# Calculated values of work function and density of states near the Fermi level for films with (001) faces that contain platinum

Calculations with PBEsol in GPAW gave the work function and density of states near the Fermi level of 12 films with (001) faces that contain platinum, which are listed in the table. Before these calculations, the structures were relaxed with PBE.

| crystal | crystal structure | film | work function (eV) | DOS within 0.2 eV of the Fermi level (states/eV per atom) |
|---|---|---|---|---|
| Pd3Pt2(001) | – | 10 Å, Pt at the surface | 5.8 | 2.2 |
| Pt3Rh2(001) | – | 10 Å, Rh at the surface | 5.3 | 2.1 |
| Pd2Pt(001) | I4/mmm | 11.9 Å | 5.2 | 2.1 |
| Pt(001) | fcc | 9.9 Å | 5.7 | 1.9 |
| VPt2(001) | Immm | 16.8 Å | 5.3 | 1.0 |
| PtSn4(001) | Ccce | 9.8 Å | 4.4 | 0.5 |
| PtGe(001) | Pnma | 9.3 Å | 4.7 | 0.5 |
| Cu3AuPt(001) | – | 13 Å, Au at the surface | 5.1 | 0.4 |
| Cu4Pt(001) | – | 13 Å, Cu at the surface | 4.4 | 0.4 |
| PtSi(001) | Pnma | 9.0 Å | 4.9 | 0.4 |
| GaPt(001) | P2_13 | 7.5 Å | 4.7 | 0.4 |
| CoPtSi2(001) | P2_1 | 14.4 Å | 5.0 | 0.4 |

The density of states near the Fermi level mostly rose with the work function across the table. Against this, Cu3AuPt(001) had a larger work function than PtSn4(001) (5.1 eV and 4.4 eV), while its density of states near the Fermi level was lower (0.4 states/eV per atom and 0.5 states/eV per atom).